**Calculated maximum atomic spin moment and density of states near the Fermi level for point defects in crystals that contain iron**

This update covers 15 point defects in crystals that contain iron, with the maximum atomic spin moment and density of states near the Fermi level of each calculated with HSE06 in the unnamed plane-wave code. The crystal structures were relaxed beforehand with r2SCAN.

| crystal | crystal structure | defect | max. spin moment of an atom (μB) | DOS within 0.4 eV of the Fermi level (states/eV per atom) |
|---|---|---|---|---|
| FeGe2 | I4/mcm | As-doped, cell of 24 atoms | 2.65 | 0.24 |
| Fe5SiB2 | I4/mcm | Ni-doped, cell of 32 atoms | 2.88 | 0.29 |
| Fe2B | I4/mcm | C-doped, cell of 24 atoms | 2.90 | 0.30 |
| Fe6Ge2B | P-62m | Sb-doped, cell of 27 atoms | 2.90 | 0.34 |
| GaFe3 | P6_3/mmc | middle pair of Ni dopants, cell of 24 atoms | 3.11 | 0.33 |
| Fe | fcc | Au-doped, cell of 27 atoms | 3.16 | 0.57 |
| AlFeCo2 | Heusler | Ga-doped, cell of 32 atoms | 3.17 | 0.43 |
| ZrFe4P2 | P4_2/mnm | Fe-on-Zr antisite, cell of 28 atoms | 3.34 | 0.32 |
| FeCo2Si | Heusler | Ir-doped, cell of 32 atoms | 3.35 | 0.11 |
| Sr2Fe2Se2OF2 | I4/mmm | Fe interstitial, cell of 37 atoms | 3.49 | 0.01 |
| FeNi3 | Cu3Au type | Ta-doped, cell of 32 atoms | 3.49 | 0.27 |
| FeIr4 | I4/m | Cu-doped, cell of 30 atoms | 3.63 | 0.54 |
| FePt3 | P4/mmm | Pd-doped, cell of 32 atoms | 3.90 | 0.48 |
| Ba3FeBi2O9 | P-3m1 | O interstitial, cell of 31 atoms | 4.04 | 0.06 |
| BaFeO3 | P6_3/mmc | Mn-doped, cell of 30 atoms | 4.07 | 0.10 |

Of the crystals in the table, Au-doped Fe has the highest density of states near the Fermi level, at 0.57 states/eV per atom, and the Fe interstitial in Sr2Fe2Se2OF2 the lowest, at 0.01 states/eV per atom. Across these crystals, the maximum atomic spin moment does not follow the density of states near the Fermi level in any obvious direction. The 3 crystals that contain oxygen have a mean density of states near the Fermi level of 0.06 states/eV per atom, compared with 0.35 states/eV per atom for the rest.